Computed ionisation energy, minimum direct gap and electron affinity for films with (11-20) faces

Below are calculated values for 13 films with (11-20) faces. The table gives the ionisation energy, minimum direct gap and electron affinity, computed with HSE06@PBE in GPAW. The structures used here were relaxed with PBE before these calculations were made.

```
crystal	crystal structure	film	ionisation energy (eV)	minimum direct gap (eV)	electron affinity (eV)
Ga5In10Sb4As11(11-20)	–	11 Å, Sb at the surface	5.034	1.102	3.932
LiAlO2(11-20)	R-3m	5.7 Å	7.335	5.168	2.166
RbLuSe2(11-20)	R-3m	6.2 Å	4.625	2.503	2.172
Ga5In10As11N4(11-20)	–	11 Å, N at the surface	5.152	0.354	4.799
Zn3CdS4(11-20)	P3m1	9.8 Å	6.887	3.191	3.696
Mg2AsI(11-20)	R3m	6.7 Å	5.378	2.046	3.337
MgBe3O4(11-20)	P3m1	5.7 Å	7.562	5.746	1.816
Mg2ZnCdO4(11-20)	P3m1	6.7 Å	6.966	3.008	3.958
SiGe(11-20)	R3m	13.9 Å, H-capped	4.818	1.393	3.425
MgSiO3(11-20)	R3c	9.8 Å	7.815	5.248	2.567
MgZn2CdO4(11-20)	P3m1	5.0 Å	7.101	2.998	4.103
GaAlAs2(11-20)	P3m1	4.0 Å	6.038	2.617	3.436
BaCO3(11-20)	R3m	5.4 Å	6.688	5.669	1.068
```

In general, a higher ionisation energy goes with a larger minimum direct gap. Compare Ga5In10As11N4(11-20) with RbLuSe2(11-20). The ionisation energy is 5.152 eV for Ga5In10As11N4(11-20) and 4.625 eV for RbLuSe2(11-20). The minimum direct gap is 0.354 eV for Ga5In10As11N4(11-20) and 2.503 eV for RbLuSe2(11-20), so it is smaller for the crystal with the higher ionisation energy.

The minimum direct gap is largest for MgBe3O4(11-20) (5.746 eV) and smallest for Ga5In10As11N4(11-20) (0.354 eV). Of the crystals in the table, 6 contain oxygen. They average 4.639 eV in minimum direct gap. The remaining crystals average 1.887 eV.